## Calculated layer spacing, density of states near the Fermi level, energy above the bulk and work function of sheets that contain selenium

The table collects calculated layer spacing, density of states near the Fermi level, energy above the bulk and work function for 8 sheets that contain selenium. The method was PBE+D3(BJ), and the program GPAW.

```
crystal         form  layer spacing (Å)  DOS within 0.2 eV of the Fermi level (states/eV per atom)  energy above the bulk (J/m²)  work function (eV)
PtSe2       5 layers             4.8615                                                       0.21                           0.7                4.79
GeSeS       4 layers             5.8578                                                       0.13                           0.4                5.67
TiSe2       4 layers             5.9165                                                       0.30                           0.6                5.34
GeSe2       4 layers             5.9820                                                       0.27                           0.4                5.53
Hf3TaSe5S3  2 layers             6.0249                                                       0.29                           0.5                5.10
HfNbSe4     2 layers             6.0800                                                       0.43                           0.6                5.01
HfSnSe4     2 layers             6.1276                                                       0.22                           0.4                5.80
TaMoSe4     2 layers             6.2398                                                       0.60                           0.6                5.44
```

The layer spacing ranges from 4.8615 Å for PtSe2 to 6.2398 Å for TaMoSe4. Crystals with a higher density of states near the Fermi level mostly have a larger layer spacing as well. An exception is TiSe2: its density of states near the Fermi level is higher than that of HfSnSe4 (0.30 states/eV per atom against 0.22 states/eV per atom), yet its layer spacing is smaller (5.9165 Å against 6.1276 Å).